The table holds 12 point defects in crystals that contain titanium with their change in volume per atom and distance to the site's neighbours, all calculated with LDA using Quantum ESPRESSO 7.5.

```
crystal,crystal structure,defect,change in volume (%),mean distance to neighbours (Å)
TiWN,Cm,16.7% Zr,2.4,2.165
Hf2TiC3,Immm,16.7% N,-1.0,2.236
ZrTi3O8,Pm,12.5% F,0.1,1.917
Ti4ZnPbN2,P-6m2,25% O,0.0,2.068
Ti4Si3Ge,Cmmm,25% Sc,4.1,2.804
Li3Ti2Ni2O8,C2/m,"Cu-doped, cell of 30 atoms",0.6,2.054
Ti2O3,R-3c,16.7% F,1.2,2.205
ZrTiS4,P-3m1,"6.25% As, +1% biaxial strain in the (0001) plane",-0.6,2.570
TiNbSi4,F222,25% Zr,2.1,2.863
BaTiO3,Amm2,"Na-doped, +1% biaxial strain in the (001) plane, cell of 30 atoms",-1.0,2.816
Ti3CN2,P2_1/m,25% B,2.9,2.151
Ti4Co7Ge6,Im-3m,7.14% Ru,1.3,2.411
```

There is no clear trend linking the change in volume per atom to the distance to the site's neighbours across these rows.